The ionisation energy and electron affinity of single layers that contain tellurium

This table covers 12 single layers that contain tellurium. For each, the ionisation energy and electron affinity were computed with HSE06. VASP was used. Relaxation of the structures was done beforehand, with rev-vdW-DF2.

```json
[
  {"crystal": "Ge2TeSe", "ionisation energy (eV)": 4.405, "electron affinity (eV)": 3.5},
  {"crystal": "Ge4Te2SeS", "ionisation energy (eV)": 4.691, "electron affinity (eV)": 3.5},
  {"crystal": "WTe2", "ionisation energy (eV)": 5.024, "electron affinity (eV)": 3.4},
  {"crystal": "FeTe2C2N2", "ionisation energy (eV)": 5.043, "electron affinity (eV)": 2.7},
  {"crystal": "GeSb2Te4", "ionisation energy (eV)": 5.065, "electron affinity (eV)": 4.0},
  {"crystal": "WMoTe4", "ionisation energy (eV)": 5.094, "electron affinity (eV)": 3.5},
  {"crystal": "GeSb2Te2S2", "ionisation energy (eV)": 5.152, "electron affinity (eV)": 4.9},
  {"crystal": "GeBiSbTe4", "ionisation energy (eV)": 5.324, "electron affinity (eV)": 4.1},
  {"crystal": "Sb2Te2Se", "ionisation energy (eV)": 5.422, "electron affinity (eV)": 4.5},
  {"crystal": "Sb4Te3Se3", "ionisation energy (eV)": 5.425, "electron affinity (eV)": 4.5},
  {"crystal": "GeBi2Te4", "ionisation energy (eV)": 5.518, "electron affinity (eV)": 4.1},
  {"crystal": "PbBi2Te4", "ionisation energy (eV)": 5.687, "electron affinity (eV)": 4.3}
]
```

At the top of the range in ionisation energy stands PbBi2Te4, with 5.687 eV. At the bottom stands Ge2TeSe, with 4.405 eV. In most cases, a higher ionisation energy goes with a larger electron affinity. Exceptions may occur. GeBi2Te4 is an exception. Its ionisation energy is higher than that of GeSb2Te2S2 (5.518 eV against 5.152 eV). Yet its electron affinity, 4.1 eV, is smaller than that of GeSb2Te2S2, 4.9 eV. If only the 3 crystals that contain bismuth are taken, the mean ionisation energy is 5.510 eV. For the others, the mean is 5.036 eV. FeTe2C2N2 and GeSb2Te4 have nearly the same ionisation energy: 5.043 eV and 5.065 eV. Their electron affinity differs clearly, 2.7 eV against 4.0 eV.